# Crystals of four elements, with calculated elastic constant C12 and elastic constant C44

Using SevenNet and SevenNet-l3i5, the elastic constant C12 and elastic constant C44 were calculated for 9 crystals of four elements. The results are tabulated below.

```
crystal,C12 (GPa),C44 (GPa)
TiZnSeC (R3m),40.0,15
Al2GaInP4 (P3m1),45.5,30
Al3NiCuPt (P4mm),151.0,53
TaNbPC (P-6m2),316.2,43
Al3AgAs2Se2 (P-4m2),30.2,11
BaCaW2S6 (P4/mmm),80.5,14
YScBi2O6 (P3m1),169.6,53
KAgMo2C2 (P-6m2),87.7,27
Zr2HfPb3O9 (P3m1),88.3,37
```

Taken as a whole, the entries with a higher elastic constant C12 also show a higher elastic constant C44 in most cases. The trend does not hold for TaNbPC and Al3NiCuPt. Although the elastic constant C12 of TaNbPC is higher (316.2 GPa compared with 151.0 GPa), its elastic constant C44 of 43 GPa is lower than the 53 GPa of Al3NiCuPt. The highest elastic constant C12 in the table belongs to TaNbPC (316.2 GPa), and the lowest to Al3AgAs2Se2 (30.2 GPa).